Calculated lattice parameter c, mean nearest-neighbour distance and formation energy of crystals of space group I-4m2 that contain oxygen

The following table contains the lattice parameter c, mean nearest-neighbour distance and formation energy of 10 crystals of space group I-4m2 that contain oxygen. None of the values are measured. They were obtained from calculations with PBE+D3(BJ) in VASP 6.6.1.

```json
[
  {"crystal": "Ti2CO2", "c (Å)": 11.708, "mean nearest-neighbour distance (Å)": 1.88, "formation energy (eV/atom)": -1.78},
  {"crystal": "Sn2CO2", "c (Å)": 11.836, "mean nearest-neighbour distance (Å)": 2.05, "formation energy (eV/atom)": -0.48},
  {"crystal": "Pb2CO2", "c (Å)": 12.148, "mean nearest-neighbour distance (Å)": 2.17, "formation energy (eV/atom)": 0.22},
  {"crystal": "Si2CO2", "c (Å)": 12.393, "mean nearest-neighbour distance (Å)": 1.72, "formation energy (eV/atom)": -1.60},
  {"crystal": "Ge2CO2", "c (Å)": 12.408, "mean nearest-neighbour distance (Å)": 1.85, "formation energy (eV/atom)": -0.71},
  {"crystal": "V2CO2", "c (Å)": 12.424, "mean nearest-neighbour distance (Å)": 1.82, "formation energy (eV/atom)": -1.23},
  {"crystal": "SiSn2O2", "c (Å)": 13.461, "mean nearest-neighbour distance (Å)": 2.18, "formation energy (eV/atom)": -0.43},
  {"crystal": "GeSn2O2", "c (Å)": 14.146, "mean nearest-neighbour distance (Å)": 2.19, "formation energy (eV/atom)": -0.50},
  {"crystal": "Ti2SiO2", "c (Å)": 16.689, "mean nearest-neighbour distance (Å)": 1.97, "formation energy (eV/atom)": -1.55},
  {"crystal": "Ti2GeO2", "c (Å)": 16.705, "mean nearest-neighbour distance (Å)": 1.98, "formation energy (eV/atom)": -1.60}
]
```

In this set, Pb2CO2 stands at the top in formation energy, with 0.22 eV/atom, and Ti2CO2 at the bottom, with -1.78 eV/atom. A larger mean nearest-neighbour distance usually goes together with a higher formation energy in this table.

Not every pair follows this rule. With 1.98 Å against 1.85 Å, Ti2GeO2 has a larger mean nearest-neighbour distance than Ge2CO2, but its formation energy is lower: -1.60 eV/atom compared with -0.71 eV/atom. No simple trend appears in the series Ti2CO2 -1.78 eV/atom, Ti2SiO2 -1.55 eV/atom, Ti2GeO2 -1.60 eV/atom. A single element moves down its group, yet the formation energy goes up at some steps and down at others.